Calculations with PBE+D3 in CP2K 2026.2 give the band gap and minimum optical phonon frequency shown here. The set holds 14 crystals that contain sulfur.

| crystal | structure | band gap (eV) | min. optical phonon at Γ (cm⁻¹) |
|---|---|---|---|
| Zn4P2S | P4/mmm | 0.000 | -173.2 |
| SnSeS | P6_3mc | 0.597 | 23.1 |
| SnSeS | P2/m | 0.676 | 65.1 |
| Cd4Hg2Se5S | P3m1 | 0.000 | 12.6 |
| AuSbSeS | R3m | 0.459 | 34.3 |
| AsHS3 | R-3 | 0.000 | -1120.5 |
| GaInS2 | R3m | 0.829 | 75.9 |
| Cd5Hg2TeS6 | R3m | 0.000 | 15.0 |
| In2SeS | R3m | 0.449 | 42.7 |
| HgPbS2 | R3m | 0.537 | 36.1 |
| Al2SeS | R3m | 1.288 | 76.5 |
| In2SeS | P-3m1 | 0.428 | 19.8 |
| GaInS2 | P6_3mc | 0.814 | -58.0 |
| Al2CuAgS4 | I-4 | 1.669 | 68.2 |

There is a tendency here. Crystals with a higher minimum optical phonon frequency mostly show a larger band gap too. Not every crystal fits. In2SeS (R3m) has a higher minimum optical phonon frequency than GaInS2 (P6_3mc) (42.7 cm⁻¹ against -58.0 cm⁻¹), but a smaller band gap (0.449 eV against 0.814 eV). Compare the two ends. Al2SeS shows the highest minimum optical phonon frequency, 76.5 cm⁻¹. AsHS3 shows the lowest minimum optical phonon frequency, -1120.5 cm⁻¹. Some entries in the table are negative. These are imaginary frequencies, written with a minus sign. They tell us that the structure is unstable as given.